### Calculated values of effective electron mass and minimum direct gap: crystals of four elements

The following values of effective electron mass and minimum direct gap for 9 crystals of four elements are calculated, not measured. The calculations used LDA as implemented in GPAW. These calculations start from structures that had already been relaxed with rVV10. No calculation is needed for the mean atomic mass, which is determined by the formula.

```
crystal	structure	mean atomic mass (u)	electron mass (mₑ)	minimum direct gap (eV)
H4CN2O	P2_12_12	8	1.0	5.121
TiSnPb2O6	P4mm	68	0.5	2.233
GaB3P2N2	Pmm2	24	0.5	1.366
Ge3SnSe2S2	Pm	70	0.3	1.072
Mo4Te3Se4S	Pm	93	0.7	0.758
Ge4TeSe2S	Pm	76	0.2	0.726
Sn4TeSeS2	Pm	93	0.4	0.691
GeSnBi4S8	C2/m	92	0.2	0.506
Pb4TeSeS2	Pm	137	0.2	0.406
```

On the whole, the mean atomic mass tends to be lower where the minimum direct gap is larger. Mo4Te3Se4S does not follow this pattern: its minimum direct gap is larger than that of GeSnBi4S8 (0.758 eV against 0.506 eV), yet its mean atomic mass is higher (93 u against 92 u). Splitting the table, the 6 crystals that contain sulfur give a mean minimum direct gap of 0.693 eV, while the others give 2.907 eV.